The table lists the lattice parameter c, density and lattice parameter b of 7 crystals of space group Pmm2 that contain iridium. All values were calculated with SevenNet-0 in SevenNet.

| crystal | c (Å) | density (g/cm³) | b (Å) |
|---|---|---|---|
| PtIrWMo | 4.93 | 17.99 | 4.5175 |
| TaPtIrW | 4.97 | 19.67 | 4.5996 |
| CuIrWMo | 4.96 | 15.36 | 4.3955 |
| Co3Ir | 4.36 | 13.08 | 4.0886 |
| IrRu3 | 4.70 | 14.55 | 4.3624 |
| Ni3Ir | 4.44 | 12.85 | 4.1348 |
| NiIrSi2 | 4.96 | 9.96 | 3.5733 |

TaPtIrW has the largest lattice parameter b in the table, at 4.5996 Å. NiIrSi2 has the smallest lattice parameter b, at 3.5733 Å. Ordering the crystals by rising density puts them roughly in order of rising lattice parameter b too. Co3Ir and Ni3Ir are an exception. Co3Ir has a higher density than Ni3Ir (13.08 g/cm³ and 12.85 g/cm³), but a smaller lattice parameter b (4.0886 Å and 4.1348 Å). The 3 crystals that contain tungsten have a mean lattice parameter b of 4.5042 Å, the rest one of 4.0398 Å.